# Table of band gap and mean nearest-neighbour distance for crystals that contain gallium

The table lists band gap and mean nearest-neighbour distance for 7 crystals that contain gallium. All values were calculated at the WC level with GPAW 26.7.0.

\begin{tabular}{lrr}
\hline
crystal & band gap (eV) & mean nearest-neighbour distance (Å) \\
\hline
GaPt2W (Heusler) & 0.0 & 2.7165 \\
LiGa2Rh (Heusler) & 0.0 & 2.6085 \\
GaIn2Sb3 (P3m1) & 0.0 & 2.7285 \\
GaIn2AsP2 (Imm2) & 0.3 & 2.4861 \\
SrLiGaP2 (I-4m2) & 0.7 & 2.6190 \\
BaZrGa2O6 (P4/mmm) & 1.5 & 2.0738 \\
LiGaSeS (I2\_12\_12\_1) & 2.5 & 2.3657 \\
\hline
\end{tabular}

In most cases, the larger the mean nearest-neighbour distance, the smaller the band gap. The tendency does not hold for SrLiGaP2 compared with LiGa2Rh. Although SrLiGaP2 has the larger mean nearest-neighbour distance (2.6190 Å, against 2.6085 Å for LiGa2Rh), its band gap of 0.7 eV is larger than the 0.0 eV of LiGa2Rh. Among the crystals listed, mean nearest-neighbour distance is largest for GaIn2Sb3 and smallest for BaZrGa2O6, with 2.7285 Å and 2.0738 Å respectively.